**Maximum zone-centre phonon frequency without LO shift, shear modulus, density and volume per atom of crystals that contain gold**

The table below lists maximum zone-centre phonon frequency without LO shift, shear modulus, density and volume per atom for 9 crystals that contain gold, calculated with MACE-MPA-0 in MACE 0.3.16.

```
crystal,"max. phonon at Γ, no LO shift (cm⁻¹)",shear modulus (GPa),density (g/cm³),volume per atom (Å³)
NaAuBrCl (R3m),213.6,3.84,4.5,30.62
Rb5AuSb2 (R-3m),164.7,4.37,4.3,41.47
In4Au (I4_1/a),119.7,8.43,8.5,25.58
InCuAu2Sn4 (P2/m),166.3,11.17,8.9,24.38
Au4PbBi (F-43m),151.3,13.76,14.8,22.45
Ni3Au3Sn2 (Pmm2),172.1,15.36,12.7,16.44
FeAu7 (Fm-3m),140.2,19.91,16.9,17.60
Y3Zn2Au (P4/mmm),132.3,32.89,7.1,23.14
Hf3Ti3Al2Au (Amm2),283.7,40.75,9.2,18.74
```

Values of shear modulus range from 3.84 GPa for NaAuBrCl to 40.75 GPa for Hf3Ti3Al2Au. Volume per atom and shear modulus tend to move in opposite directions: where volume per atom is larger, shear modulus is usually lower. Y3Zn2Au and Ni3Au3Sn2 do not fit this pattern. Volume per atom is larger for Y3Zn2Au (23.14 Å³ against 16.44 Å³), while its shear modulus is higher (32.89 GPa against 15.36 GPa).